# Net spin moment per atom and formation energy of crystals that contain scandium

For 7 crystals that contain scandium, the table gives the net spin moment per atom and formation energy. These values come from calculations with PBE, carried out in GPAW. The mean atomic mass comes straight from the formula and is not an outcome of the calculations.

```
crystal,structure,net moment per atom (μB),formation energy (eV/atom),mean atomic mass (u)
Sc2TiBiO6,R32,0.082,-2.57,44.28
ScNiAu2O4,P-3m1,0.125,-1.32,70.20
ScCrAu2O4,P-3m1,0.375,-1.70,69.36
ScFeBi2O6,R3,0.500,-1.75,61.48
ScMnIn2Ni4,R-3m,0.527,-0.26,70.54
ScFe6Sn6,P6/mmm,0.962,-0.10,84.02
ScTaFe4,P6_3mc,0.979,-0.23,74.88
```

On the whole, crystals with a larger net spin moment per atom also have a higher mean atomic mass, though the pattern is not without exceptions. The tendency does not always hold. For ScFeBi2O6 the net spin moment per atom is 0.500 μB, for ScNiAu2O4 it is 0.125 μB. The mean atomic mass of ScFeBi2O6 is 61.48 u, which is lower than the 70.20 u of ScNiAu2O4.